The table below lists minimum optical phonon frequency, lattice thermal conductivity at 300 K, volume per atom and effective hole mass for 8 crystals of three elements, calculated with PBEsol in the unnamed code.

| crystal | structure | min. optical phonon at Γ (cm⁻¹) | lattice thermal conductivity at 300 K (W/(m K)) | volume per atom (Å³) | hole mass (mₑ) |
|---|---|---|---|---|---|
| GaIn6P7 | R3m | 31 | 34 | 24.6 | 0.1 |
| Al7Sb6As | R3m | 30 | 25 | 28.2 | 0.2 |
| Al4Sb3As | Amm2 | 47 | 30 | 27.5 | 0.2 |
| AlGa4P5 | R3m | 56 | 54 | 20.2 | 0.2 |
| Al3AsP2 | P-4m2 | 71 | 38 | 21.2 | 0.3 |
| MgZn5S6 | Pmm2 | 54 | 20 | 19.7 | 0.4 |
| LaTaO4 | P2/c | 103 | 6 | 13.5 | 1.9 |
| ZrHf3O8 | P2/m | 77 | 15 | 12.5 | 2.1 |

In general, the effective hole mass is smaller where the volume per atom is larger. Against the tendency, Al7Sb6As shows a larger volume per atom than GaIn6P7 (28.2 Å³ against 24.6 Å³) together with a larger effective hole mass (0.2 mₑ against 0.1 mₑ).

The mean effective hole mass is 0.2 mₑ among the 4 crystals that contain aluminium and 1.1 mₑ among the remainder. Of all entries, ZrHf3O8 has the largest effective hole mass (2.1 mₑ) and GaIn6P7 the smallest (0.1 mₑ).